Crystals that contain bromine: elastic constant C12 and refractive index

We calculated elastic constant C12 and refractive index for 17 crystals that contain bromine. The runs used PBEsol in VASP. Results are in the table.

| crystal | structure | C12 (GPa) | long-wavelength refractive index |
|---|---|---|---|
| KBr | rock salt | 4.8 | 1.617 |
| CsKIBr | P4mm | 13.4 | 1.651 |
| CsSrBr3 | cubic perovskite | 5.2 | 1.701 |
| RbBr | CsCl type | 7.0 | 1.732 |
| Cs3RbBr4 | Im-3m | 8.0 | 1.770 |
| Cs2IBr | Heusler | 7.4 | 1.821 |
| Cs2IBr | P4/mmm | 12.4 | 1.831 |
| Rb2IBrO6 | R3m | 14.2 | 1.841 |
| Zn3Br4F2 | I4/mmm | 26.4 | 1.906 |
| CsZnBr3 | P6_3/mmc | 9.8 | 1.910 |
| NaAgBr2 | R-3m | 27.0 | 2.036 |
| Tl2BrCl | R-3m | 14.5 | 2.242 |
| Ca2BrN | R-3m | 37.1 | 2.257 |
| Ag3BrCl2 | I4/mmm | 53.7 | 2.408 |
| Sr2AsBr | R-3m | 18.7 | 2.469 |
| Ca2AsBr | R-3m | 22.2 | 2.505 |
| TlBr | CsCl type | 18.8 | 2.579 |

- The refractive index ranges from 1.617 for KBr to 2.579 for TlBr.
- The trend is positive. Crystals whose refractive index is higher usually show a higher elastic constant C12.
- The trend fails for Cs2IBr (Heusler) and CsKIBr. Of the two, Cs2IBr (Heusler) has the higher refractive index, at 1.821 against 1.651. Yet its elastic constant C12 of 7.4 GPa is lower than the 13.4 GPa of CsKIBr.